Overview of the calculated volume per atom and density of crystals of space group R3m

Listed below are the volume per atom and density of 11 crystals of space group R3m, as calculated with LDA in CP2K. No calculation is required for the mean atomic mass, which is determined by the formula. LDA usually gives volumes slightly smaller than measured, and thus densities that are slightly too high.

| crystal | volume per atom (Å³) | density (g/cm³) | mean atomic mass (u) |
|---|---|---|---|
| Al2Ga3P2N3 | 14.2 | 4.294 | 37 |
| ScSbO3 | 14.0 | 5.084 | 43 |
| Al3InAsP3 | 21.7 | 3.471 | 45 |
| SiSn2C2 | 16.2 | 5.926 | 58 |
| Al2Ga5As5P2 | 21.5 | 4.628 | 60 |
| Si5Ge2Sn3 | 23.5 | 4.529 | 64 |
| Zn3CdHgS5 | 20.9 | 5.320 | 67 |
| Al2Ga5Sb4P3 | 24.3 | 4.791 | 70 |
| In5AsP3N | 23.4 | 5.368 | 76 |
| Zn2Cd2TeSe2S | 25.2 | 5.548 | 84 |
| SnBiSbSe4 | 25.4 | 7.161 | 109 |

Crystals with a higher mean atomic mass tend to have a larger volume per atom as well. Counter to the trend, Zn3CdHgS5 shows a volume per atom of 20.9 Å³, which is smaller than the 21.7 Å³ found for Al3InAsP3, even though Zn3CdHgS5 has the higher mean atomic mass (67 u against 45 u). The largest volume per atom in the table is found for SnBiSbSe4 (25.4 Å³), and the smallest volume per atom for ScSbO3 (14.0 Å³).